# Crystals of three elements: longitudinal speed of sound and effective electron mass

Here are calculated values for 16 crystals of three elements, covering longitudinal speed of sound and effective electron mass, obtained with PBEsol using Quantum ESPRESSO 7.5.

```
crystal      structure  longitudinal speed of sound (km/s)  electron mass (mₑ)
NaO3F            P2_13                                3.97                4.49
VBS4               I-4                                3.81                0.73
Cu2SiO3         Cmc2_1                                4.45                0.72
MgGeO2            R-3m                                6.81                0.51
Na3AsSe4         I-43m                                2.88                0.44
Ca4SeS3          Pm-3m                                6.10                0.39
Li8SeS3          Pm-3m                                6.36                0.39
Rb4IBr3          Pm-3m                                2.49                0.36
ZrRhAs    half-Heusler                                5.52                0.31
K3SeF            Pm-3m                                4.10                0.29
YAlN2             P3m1                                6.79                0.25
CaZn3O4           R-3m                                6.40                0.25
YGaN2            P-4m2                                5.82                0.22
GaInO3             R-3                                6.47                0.18
SrPb3S4          Pm-3m                                3.87                0.12
Zn4Te3Se          Pmm2                                3.93                0.09
```

The effective electron mass spans from 0.09 mₑ for Zn4Te3Se up to 4.49 mₑ for NaO3F. Comparing the longitudinal speed of sound with the effective electron mass row by row, no consistent pattern shows up. NaO3F and Zn4Te3Se have nearly the same longitudinal speed of sound (3.97 km/s and 3.93 km/s), yet their effective electron mass differs clearly, at 4.49 mₑ and 0.09 mₑ.